### Computed values for crystals that contain tellurium: formation energy, density, Fermi velocity and volume per atom

Below, 6 crystals that contain tellurium are compared by their formation energy, density, Fermi velocity and volume per atom, each calculated with PBE as implemented in CP2K 2026.2.

```
crystal,structure,formation energy (eV/atom),density (g/cm³),mean Fermi velocity (×10⁵ m/s),volume per atom (Å³)
Hf2TeN,Pmm2,-0.76,11.464,3.74,18.1
Zn2TeSe,Amm2,-0.33,5.884,4.59,23.8
Cd2TeSe,R-3m,-0.37,6.821,4.51,26.3
AgSnTeSe,R3m,-0.24,6.846,7.92,26.3
Cd2TeSe,Amm2,-0.38,6.204,3.83,28.9
ZnPbTe2,R-3m,-0.27,7.379,5.63,29.7
```

The ranking by formation energy matches the ranking by Fermi velocity entry for entry. The volumes calculated with PBE tend to be slightly larger than measured values, so the densities are slightly underestimated.